### Elemental crystals and their density of states near the Fermi level and Fermi velocity

Below are the density of states near the Fermi level and Fermi velocity of 9 elemental crystals. All values come from LAK calculations run in VASP. All structures come from an earlier relaxation with PBEsol.

```
crystal,structure,DOS within 0.2 eV of the Fermi level (states/eV per atom),mean Fermi velocity (×10⁵ m/s)
Ga,Cmce,0.18,8.42
Cu,hcp,0.30,10.21
In,P6/mmm,0.54,13.75
Co,fcc,0.56,5.95
Ir,fcc,0.85,8.34
Ni,bcc,0.98,4.36
Ni,fcc,1.08,3.85
Rh,fcc,1.21,6.48
Lu,hcp,1.53,3.28
```

Looking across the table, density of states near the Fermi level tends to fall as Fermi velocity rises, although the trend is not strict. The trend does not hold for In and Ga. Although In has the higher Fermi velocity (13.75 ×10⁵ m/s against 8.42 ×10⁵ m/s), its density of states near the Fermi level is higher: 0.54 states/eV per atom against 0.18 states/eV per atom. One more exception appears for Rh and Ni (bcc). Even though Rh has the higher Fermi velocity, 6.48 ×10⁵ m/s versus 4.36 ×10⁵ m/s for Ni (bcc), the density of states near the Fermi level of Rh is higher, with 1.21 states/eV per atom versus 0.98 states/eV per atom. Ranked by density of states near the Fermi level, Lu stands at the top with 1.53 states/eV per atom and Ga at the bottom with 0.18 states/eV per atom.